Record of surface energy, mean nearest-neighbour distance and band gap for films with (100) faces that contain sulfur

Runs in CP2K 2026.2 with LDA gave the surface energy, mean nearest-neighbour distance and band gap of the 9 films with (100) faces that contain sulfur listed in the table.

```
crystal          crystal structure    film  surface energy (J/m²)  mean nearest-neighbour distance (Å)  band gap (eV)
CoSbS(100)                  Pmn2_1   9.1 Å                    1.4                                2.222            0.0
TlNi2S2(100)                I4/mmm   5.6 Å                    0.7                                2.276            0.0
Bi2SO2(100)                 I4/mmm   7.6 Å                    0.7                                2.287            1.4
Sc2GeS4(100)                 I-4m2   7.8 Å                    0.6                                2.437            0.5
Sn2SeS(100)                 Pmn2_1   6.2 Å                    0.6                                2.521            0.7
HgSO4(100)                  Pmn2_1  13.1 Å                    0.5                                1.610            1.5
ZnCd4Se2S3(100)               Imm2   8.2 Å                    0.5                                2.416            1.6
CaSO4(100)                    Cmcm  10.5 Å                    0.4                                1.621            5.7
SnPb2S3(100)                  Immm   8.3 Å                    0.4                                2.638            0.9
```

The 3 crystals that contain oxygen had a mean band gap of 2.9 eV. The others had a mean of 0.6 eV. A larger band gap tended to go with a lower surface energy in this table. Against this tendency, the surface energy of Bi2SO2(100) (0.7 J/m²) was higher than that of Sc2GeS4(100) (0.6 J/m²), even though Bi2SO2(100) had the larger band gap (1.4 eV against 0.5 eV).